What follows is a table of 20 crystals that contain yttrium with their transverse speed of sound, minimum direct gap, mean nearest-neighbour distance and Young's modulus. None of the values is measured. All were calculated at the PBEsol level using the unnamed code.

```
crystal            transverse speed of sound (km/s)  minimum direct gap (eV)  mean nearest-neighbour distance (Å)  Young's modulus (GPa)
LuYSi2O7 (C2)                                  3.49                      4.7                               1.7398                  164.3
Y2Si2O7 (C2/m)                                 3.84                      4.8                               1.7444                  156.6
YScV2O8 (I-4)                                  3.48                      2.5                               1.8145                  150.0
Y2Ge2O7 (C2/m)                                 3.17                      4.0                               1.8424                  125.7
YAl2GaN4 (Pm)                                  3.77                      2.7                               1.9308                  169.9
YAl4N5 (I4/mmm)                                5.89                      0.6                               1.9768                  374.7
YAl2InN4 (P-42m)                               3.35                      1.8                               1.9967                  147.2
YAlCO (P6_3mc)                                 4.78                      2.1                               1.9969                  255.3
LaYAl2O6 (P4/mmm)                              4.82                      3.5                               2.0135                  345.7
Y2ScAlO6 (R3)                                  3.94                      4.5                               2.0187                  194.3
YTaO4 (P2_1)                                   3.32                      3.3                               2.0325                  222.3
LuYO3 (R3c)                                    3.03                      4.2                               2.1827                  179.5
YSc2InN4 (I-4m2)                               4.63                      0.7                               2.2371                  308.6
Y2O3 (P-4m2)                                   3.12                      1.6                               2.2502                  125.7
YSc3InN5 (Imm2)                                4.81                      0.6                               2.2515                  318.6
Y3AlN4 (R-3m)                                  4.21                      1.1                               2.3201                  253.9
La4Y2O9 (R3)                                   2.48                      4.0                               2.3256                  107.7
Y2Si2Se7 (C2/m)                                1.98                      1.0                               2.3664                   44.6
Y3In2N5 (Immm)                                 3.88                      0.9                               2.3804                  257.5
Y2Se3 (Immm)                                   2.26                      1.7                               2.8235                   63.0
```

The Young's modulus and the transverse speed of sound tend to move together. A higher Young's modulus usually comes with a higher transverse speed of sound, but not in every case. One exception is YTaO4 compared with Y2Si2O7. Although the Young's modulus of YTaO4 is higher, at 222.3 GPa against 156.6 GPa, its transverse speed of sound of 3.32 km/s is lower than the 3.84 km/s of Y2Si2O7. The highest transverse speed of sound in the table belongs to YAl4N5, at 5.89 km/s, and the lowest to Y2Si2Se7, at 1.98 km/s.